**Crystals of space group Cmmm that contain oxygen: volume per atom, electronic permittivity and Young's modulus**

The following table gives volume per atom, electronic permittivity and Young's modulus for 7 crystals of space group Cmmm that contain oxygen. These are calculated values, obtained with VASP at the LDA level.

| crystal | volume per atom (Å³) | electronic relative permittivity | Young's modulus (GPa) |
|---|---|---|---|
| HfGeO4 | 10.69 | 4.64 | 312 |
| NaLiTa2O6 | 11.33 | 5.44 | 279 |
| NbAlO4 | 10.09 | 5.14 | 317 |
| HfSiO4 | 9.91 | 4.30 | 366 |
| ZrGeO4 | 10.90 | 4.87 | 289 |
| SiGeO4 | 8.44 | 3.81 | 433 |
| SnSiO4 | 9.75 | 3.98 | 342 |

- For volume per atom, the extremes are NaLiTa2O6 at 11.33 Å³ and SiGeO4 at 8.44 Å³, the former being the largest and the latter the smallest in the table.
- The data suggest that the Young's modulus is generally lower for crystals with a larger volume per atom.
- Compare HfSiO4 with SnSiO4: volume per atom 9.91 Å³ against 9.75 Å³, Young's modulus 366 GPa against 342 GPa. Here the larger volume per atom comes with a higher Young's modulus, contrary to the tendency.

Densities from LDA are usually a little high, as the volumes it gives are slightly smaller than measured.